### The density, minimum direct gap and mean nearest-neighbour distance of crystals of space group R3m

Calculations with PBEsol in VASP 6.6.1 give the density, minimum direct gap and mean nearest-neighbour distance of 9 crystals of space group R3m, collected in the table. The mean atomic mass requires no calculation, as the formula determines it.

```
crystal,density (g/cm³),mean atomic mass (u),minimum direct gap (eV),mean nearest-neighbour distance (Å)
GeC,5.920,42,3.219,1.974
Al3B2P5,2.544,26,1.285,2.131
BePb3SeS3,6.092,101,1.108,2.526
HgPbS2,7.402,118,0.871,2.588
CaZrNi2Sb2,6.903,82,0.824,2.590
NaBS2,2.339,24,0.604,2.043
CoCuSeO,6.549,54,0.505,1.977
ZnGa4As4S,5.087,68,0.505,2.405
Al3B2As2P3,3.245,35,0.490,2.180
```

- The density spans from 2.339 g/cm³ for NaBS2 to 7.402 g/cm³ for HgPbS2.
- Crystals with a higher mean atomic mass tend to have a higher density as well.
- BePb3SeS3 departs from this trend: its mean atomic mass of 101 u exceeds the 82 u of CaZrNi2Sb2, yet its density of 6.092 g/cm³ is lower than the 6.903 g/cm³ of CaZrNi2Sb2.
- Although the atoms of BePb3SeS3 are heavier than those of CaZrNi2Sb2, each takes up more volume (27.454 Å³ against 19.734 Å³), and this accounts for the lower density of BePb3SeS3.
- A mean density of 2.709 g/cm³ is found for the 3 crystals that contain boron, against 6.325 g/cm³ for all others.